Survey of effective electron mass and band gap across crystals that contain tellurium

Listed below are 14 crystals that contain tellurium together with their effective electron mass and band gap, each obtained from a PBEsol calculation in VASP. Calculations of this sort leave open whether each of these crystals can be made. Some have so far existed only on paper.

| crystal | structure | electron mass (mₑ) | band gap (eV) |
|---|---|---|---|
| Sr2TeO5 | C2/c | 0.45 | 2.514 |
| Sr2CdTeO6 | C2/m | 0.38 | 1.753 |
| NbAg3TeS3 | R3m | 1.26 | 1.410 |
| Mg4TeSe2S | P3m1 | 0.22 | 1.369 |
| Zn2TeSe | I-42d | 0.09 | 1.151 |
| Zn5TeS4 | I-4m2 | 0.14 | 1.013 |
| WTeO6 | P2/m | 0.46 | 1.001 |
| Li2HgSiTeSe3 | Cc | 0.11 | 0.910 |
| Cs2TeSe4 | C2/m | 0.40 | 0.831 |
| Mg3HgTe2S2 | Cm | 0.15 | 0.774 |
| Na2BiSbTe4 | C2/m | 0.13 | 0.753 |
| AlGa3Ag4Te8 | C2 | 0.05 | 0.419 |
| Cd5HgTe6 | P31m | 0.04 | 0.412 |
| Mg2Hg3Te5 | Imm2 | 0.04 | 0.332 |

As a rule, though not without exceptions, the crystals with a larger effective electron mass are also those with a larger band gap. Cs2TeSe4 and Zn2TeSe illustrate an exception: the effective electron mass of Cs2TeSe4 (0.40 mₑ) is larger than that of Zn2TeSe (0.09 mₑ), but the band gap of Cs2TeSe4 (0.831 eV) is smaller than that of Zn2TeSe (1.151 eV).